### Computed change in volume per atom and distance to the site's neighbours of cobalt-doped crystals

Here are the change in volume per atom and distance to the site's neighbours for 11 cobalt-doped crystals. All values were calculated with SevenNet-0, using SevenNet.

| crystal | crystal structure | defect | change in volume (%) | mean distance to neighbours (Å) |
|---|---|---|---|---|
| Au5Sn | R32 | Co-doped, cell of 24 atoms | -2.89 | 2.905 |
| Ir5Sn7 | I4mm | Co-doped, cell of 36 atoms | -0.79 | 2.725 |
| Mo | bcc | Co-doped, cell of 32 atoms | -0.75 | 2.680 |
| MnAl2FeRh4 | P4/mmm | Co-doped, cell of 32 atoms | -0.57 | 2.603 |
| SiGeSn2 | P-4m2 | Co-doped, cell of 32 atoms | -0.75 | 2.477 |
| Al4NiRu | R-3m | Co-doped, cell of 24 atoms | -1.49 | 2.437 |
| ZnS | R3m | Co-doped, cell of 30 atoms | -0.47 | 2.316 |
| LaRu4P12 | Im-3 | Co-doped, cell of 34 atoms | -1.16 | 2.289 |
| Si7Sn | I-42m | Co-doped, cell of 32 atoms | -1.15 | 2.192 |
| RuB2 | Pmmn | Co-doped, cell of 24 atoms | -1.55 | 2.142 |
| Sr3CrN3 | P6_3/m | Co-doped, cell of 28 atoms | -0.89 | 1.806 |

Co-doped ZnS has the largest change in volume per atom in the table, -0.47 %, and Co-doped Au5Sn the smallest, -2.89 %. Comparing the distance to the site's neighbours with the change in volume per atom, there is no clear relation between them for this set of crystals.